# Distance to the site's neighbours and substitution energy in a set of point defects in crystals that contain chromium

The table below lists the distance to the site's neighbours and substitution energy of 10 point defects in crystals that contain chromium, as calculated with PBE in the unnamed plane-wave code.

```
crystal,crystal structure,defect,mean distance to neighbours (Å),substitution energy (eV)
LiCrO2,C2/m,"F-doped, cell of 32 atoms",2.167,1.015
CrFeO3,R-3,"Cd-doped, cell of 40 atoms",2.134,0.886
CrAl10W,P312,"Ge-doped, cell of 36 atoms",2.813,0.778
TaV4Cr,F-43m,"Nb-doped, cell of 24 atoms",2.935,0.235
NbCr2,cubic Laves,"Ti-doped, cell of 24 atoms",2.530,-0.059
Zr2CrB2,P4/mbm,"Hf-doped, cell of 30 atoms",2.636,-0.116
CrSb2,Pnnm,"Se-doped, cell of 24 atoms",2.610,-0.748
TaCrMoC3,P3m1,"N-doped, +1% biaxial strain in the (0001) plane, cell of 24 atoms",2.226,-0.850
CrMo7N8,Cm,"O-doped, cell of 32 atoms",2.273,-1.381
CrN,I4/mmm,"O-doped, cell of 32 atoms",2.137,-1.934
```

The substitution energy and the distance to the site's neighbours show no evident connection across these crystals. The extremes of the substitution energy in this set are F-doped LiCrO2, at 1.015 eV, and O-doped CrN, at -1.934 eV, the former being the highest and the latter the lowest.

The energies listed refer to neutral defects and to exchange of atoms with the pure elements.